For 16 crystals of space group R-3 I calculated the lattice parameter a, band gap and density with rVV10, using the unnamed code, and collected the results in the table below. Keep in mind that the mean atomic mass comes from the formula, not from the calculations.

| crystal | a (Å) | mean atomic mass (u) | band gap (eV) | density (g/cm³) |
|---|---|---|---|---|
| AlCl3 | 5.979 | 33 | 5.09 | 2.477 |
| VCl3 | 6.014 | 39 | 0.00 | 2.916 |
| ZrCu2Cl6 | 6.362 | 48 | 1.50 | 3.426 |
| Cu2GeCl6 | 6.266 | 46 | 0.00 | 3.462 |
| Li2ReCl6 | 6.242 | 46 | 0.92 | 3.562 |
| TiGeO3 | 5.064 | 34 | 1.35 | 3.954 |
| MgPSe3 | 6.478 | 58 | 1.91 | 3.974 |
| ScSiSe3 | 6.569 | 62 | 1.20 | 4.144 |
| MgAsSe3 | 6.597 | 67 | 1.09 | 4.369 |
| Cu2ReCl6 | 6.261 | 58 | 0.38 | 4.438 |
| CdPSe3 | 6.636 | 76 | 0.91 | 4.964 |
| CrI3 | 6.938 | 108 | 1.08 | 5.255 |
| ZnGeSe3 | 6.586 | 75 | 0.00 | 5.255 |
| GeSbTe3 | 7.436 | 115 | 0.00 | 5.690 |
| Au2ReCl6 | 6.519 | 88 | 0.28 | 6.198 |
| Ni2PtSe6 | 6.405 | 87 | 0.00 | 7.285 |

Of all the entries, AlCl3 has the lowest density (2.477 g/cm³), while Ni2PtSe6 has the highest (7.285 g/cm³). Density and mean atomic mass broadly move in the same direction in this set: a higher density tends to come with a higher mean atomic mass. For TiGeO3 and ZrCu2Cl6, the density is 3.954 g/cm³ and 3.426 g/cm³, and the mean atomic mass is 34 u and 48 u. Here the crystal with the higher density has the lower mean atomic mass, against the tendency. Compared with TiGeO3, the crystal ZrCu2Cl6 has heavier atoms but also more volume per atom, 23.209 Å³ against 14.152 Å³. Since density is mean atomic mass over volume per atom, the larger volume makes ZrCu2Cl6 the less dense one. If you take the 7 entries that contain chlorine, their density averages 3.783 g/cm³. For the others the average is 4.988 g/cm³.